Films with (100) faces, calculated work function and density of states near the Fermi level

For 8 films with (100) faces, work function and density of states near the Fermi level were calculated with vdW-DF-C09, using SIESTA. Atomic positions and cells were first relaxed with r2SCAN.

\begin{tabular}{lrrrr}
\hline
crystal & crystal structure & film & work function (eV) & DOS within 0.2 eV of the Fermi level (states/eV per atom) \\
\hline
CoNi2Si6(100) & Immm & 7.6 Å & 4.91 & 0.28 \\
ZnGaCuIr(100) & I-4m2 & 9.5 Å & 4.40 & 0.34 \\
LaRhGe3(100) & I4mm & 6.6 Å & 3.87 & 0.37 \\
VWN2(100) & Imm2 & 8.4 Å & 4.35 & 0.43 \\
TiSi(100) & Pnma & 6.5 Å & 2.83 & 0.58 \\
AlNi(100) & C2/m & 10.7 Å & 4.32 & 0.59 \\
Al4RuMo(100) & Cmmm & 9.0 Å & 4.30 & 0.88 \\
Ti2Cu(100) & I4/mmm & 5.8 Å & 3.10 & 1.38 \\
\hline
\end{tabular}

Ti2Cu(100) has the highest density of states near the Fermi level in the table, 1.38 states/eV per atom, and CoNi2Si6(100) the lowest, 0.28 states/eV per atom. Crystals with a larger work function mostly have a lower density of states near the Fermi level. The trend fails for AlNi(100) against LaRhGe3(100). Work function: 4.32 eV and 3.87 eV. Density of states near the Fermi level: 0.59 states/eV per atom and 0.37 states/eV per atom. So AlNi(100) has the larger work function, yet its density of states near the Fermi level is higher. VWN2(100) and Al4RuMo(100) match in work function (4.35 eV against 4.30 eV) but not in density of states near the Fermi level (0.43 states/eV per atom against 0.88 states/eV per atom).